## Data set: density and lattice parameter a of crystals of space group P2/m that contain ruthenium

We calculate the density and lattice parameter a of 8 crystals of space group P2/m that contain ruthenium with SevenNet-0, running SevenNet 0.13.0, and collect the results in this table.

| crystal | density (g/cm³) | a (Å) |
|---|---|---|
| Al5Co2Ru3 | 7.1 | 6.58 |
| RhRu | 12.0 | 6.46 |
| Al3Co2CuRu2 | 7.6 | 5.88 |
| Al6Cu4IrRu | 6.9 | 4.88 |
| Al6NiCu4Ru | 5.8 | 4.81 |
| Al6CoCu4Ru | 5.8 | 4.79 |
| TiIrRu2O8 | 7.3 | 4.56 |
| Co5Ru | 9.7 | 4.34 |

At 6.58 Å, the lattice parameter a of Al5Co2Ru3 is the largest in the table. Co5Ru sits at the other end with 4.34 Å. In these data, the lattice parameter a does not follow the density in any clear way.